### Computed values of band gap and mean nearest-neighbour distance for crystals of space group R-3m that contain nitrogen

The table below lists the band gap and mean nearest-neighbour distance of 7 crystals of space group R-3m that contain nitrogen, as calculated with LDA in CP2K. The mean atomic mass given in the table is derived from the composition rather than from the calculations.

| crystal | band gap (eV) | mean nearest-neighbour distance (Å) | mean atomic mass (u) |
|---|---|---|---|
| Ti3AlN4 | 0.00 | 2.0440 | 28.33 |
| Al3NO3 | 4.37 | 1.8360 | 20.42 |
| Y2Sc5N7 | 0.00 | 2.2590 | 35.76 |
| Y2Al5N7 | 0.32 | 2.1019 | 29.34 |
| Y2In5N7 | 0.89 | 2.3389 | 60.71 |
| Ga3AlN4 | 1.13 | 2.0697 | 36.52 |
| Y2Ga5N7 | 0.80 | 2.1741 | 44.61 |

At the upper end of the range of mean nearest-neighbour distances stands Y2In5N7 with 2.3389 Å, and at the lower end Al3NO3 with 1.8360 Å. A larger mean nearest-neighbour distance is usually accompanied by a higher mean atomic mass in this table.

An exception is Y2Sc5N7 compared with Ga3AlN4. Its mean nearest-neighbour distance is larger: 2.2590 Å versus 2.0697 Å. Its mean atomic mass is lower: 35.76 u versus 36.52 u. The sequence Y2Al5N7 2.1019 Å, Y2Ga5N7 2.1741 Å, Y2In5N7 2.3389 Å shows the mean nearest-neighbour distance growing with each step down the group.